Below, 13 point defects in crystals that contain aluminium are listed together with their change in volume per atom and distance to the site's neighbours. All values were obtained from calculations with GFN1-xTB in tblite.

| crystal | crystal structure | defect | change in volume (%) | mean distance to neighbours (Å) |
|---|---|---|---|---|
| Al2GaAs3 | Imm2 | Be-doped, cell of 30 atoms | -1.994 | 2.32 |
| Al3Ga3SbAs5 | P3m1 | P-doped, cell of 36 atoms | -0.393 | 2.42 |
| Al3Ga4As7 | R3m | P-doped, cell of 42 atoms | -0.375 | 2.44 |
| AlIn4P5 | R3m | 8.33% Zn | -0.326 | 2.51 |
| GaAlP2 | P-4m2 | Zn-doped, cell of 32 atoms | 0.862 | 2.54 |
| Al5Ga3As8 | P3m1 | Zn-doped, cell of 48 atoms | 0.117 | 2.54 |
| GaAlAs2 | Pmn2_1 | Zn-doped, cell of 32 atoms | 0.101 | 2.55 |
| Al4AsP3 | Pm | 25% Zn | 3.795 | 2.55 |
| Al5AsP4 | I-4m2 | Sb-doped, cell of 30 atoms | 0.756 | 2.59 |
| Al2GaP3 | Cm | In-doped, cell of 24 atoms | 1.632 | 2.62 |
| Al5GaAs6 | P3m1 | In-doped, cell of 48 atoms | 0.281 | 2.63 |
| Al4Ga2As5P | P3m1 | Te-doped, cell of 36 atoms | 2.757 | 2.64 |
| AlAs | zinc blende | In-doped, cell of 32 atoms | 1.186 | 2.67 |

The change in volume per atom ranges from -1.994 % for Be-doped Al2GaAs3 to 3.795 % for Al4AsP3 with 25% Zn. As a rule, crystals whose distance to the site's neighbours is larger also have a larger change in volume per atom.

One departure is seen for In-doped Al5GaAs6, whose distance to the site's neighbours of 2.63 Å is larger than the 2.55 Å of Al4AsP3 with 25% Zn, while its change in volume per atom of 0.281 % is smaller than the 3.795 % of Al4AsP3 with 25% Zn. The 6 crystals that contain phosphorus have a mean change in volume per atom of 1.579 %, against -0.154 % for the remaining ones. Nearly equal distance to the site's neighbours (2.54 Å for Zn-doped Al5Ga3As8, 2.55 Å for Al4AsP3 with 25% Zn) does not imply similar change in volume per atom here, as the values of 0.117 % and 3.795 % show.